Mean nearest-neighbour distance and surface energy of films with (100) faces

The table below lists the mean nearest-neighbour distance and surface energy of 11 films with (100) faces, all calculated with PET-OMAD-S in UPET 0.3.1.

```
crystal         crystal structure    film  mean nearest-neighbour distance (Å)  surface energy (J/m²)
BaLi2GeS4(100)              I-42m  16.7 Å                                 2.39                  0.438
ScAuGe(100)                P4/nmm   9.5 Å                                 2.68                  0.903
MgZn2O3(100)                   C2   9.7 Å                                 1.93                  1.222
CuAu3Sn4(100)                C2/m  16.2 Å                                 2.67                  0.956
PdPtAs4(100)                  P-1   8.4 Å                                 2.42                  1.177
Cu3Se2(100)               P-42_1m   6.2 Å                                 2.31                  1.152
LaAl3Au(100)                 I4mm   8.7 Å                                 2.67                  1.118
YAgTe2(100)               P-42_1m  10.4 Å                                 2.81                  0.490
KAgTe(100)                 P4/nmm   9.4 Å                                 2.95                  0.298
RuTeSe(100)                Pmn2_1   7.9 Å                                 2.42                  1.162
Sc3In2N5(100)                C2/m   4.7 Å                                 2.05                  2.909
```

There is a general tendency for the mean nearest-neighbour distance to be smaller where the surface energy is higher, with some exceptions. The trend breaks for LaAl3Au(100) relative to BaLi2GeS4(100), where a higher surface energy (1.118 J/m² rather than 0.438 J/m²) comes with a mean nearest-neighbour distance that is larger, namely 2.67 Å rather than 2.39 Å. The mean nearest-neighbour distance spans from 1.93 Å for MgZn2O3(100) up to 2.95 Å for KAgTe(100).